## Computed Fermi velocity, density of states near the Fermi level and density of crystals that contain niobium

For 10 crystals that contain niobium, Fermi velocity, density of states near the Fermi level and density were calculated with PBEsol in CP2K 2026.2. The table sums up what came out.

| crystal | structure | mean Fermi velocity (×10⁵ m/s) | DOS within 0.2 eV of the Fermi level (states/eV per atom) | density (g/cm³) |
|---|---|---|---|---|
| Nb2Ag | Fmmm | 4.788 | 0.65 | 9.4 |
| NbP | WC type | 3.015 | 0.33 | 6.5 |
| NbCoSb | half-Heusler | 2.096 | 1.55 | 8.6 |
| NbW | Cmme | 6.393 | 0.60 | 13.9 |
| TaNbW2 | Heusler | 7.056 | 0.69 | 16.1 |
| ZrNbC2 | R-3m | 6.466 | 0.31 | 7.3 |
| TiTaNb2 | P4mm | 3.875 | 1.59 | 9.9 |
| NbW2 | I4/mmm | 8.275 | 0.40 | 15.7 |
| NbCu | R-3m | 5.393 | 0.86 | 8.7 |
| NbWMo2 | P4/mmm | 7.449 | 0.47 | 12.1 |

In most cases a higher density goes along with a higher Fermi velocity. Compare TiTaNb2 with ZrNbC2: TiTaNb2 has the higher density, 9.9 g/cm³ against 7.3 g/cm³, and still its Fermi velocity is lower, 3.875 ×10⁵ m/s against 6.466 ×10⁵ m/s. Averaged over the 4 crystals that contain tungsten, the density is 14.4 g/cm³. The others average 8.4 g/cm³.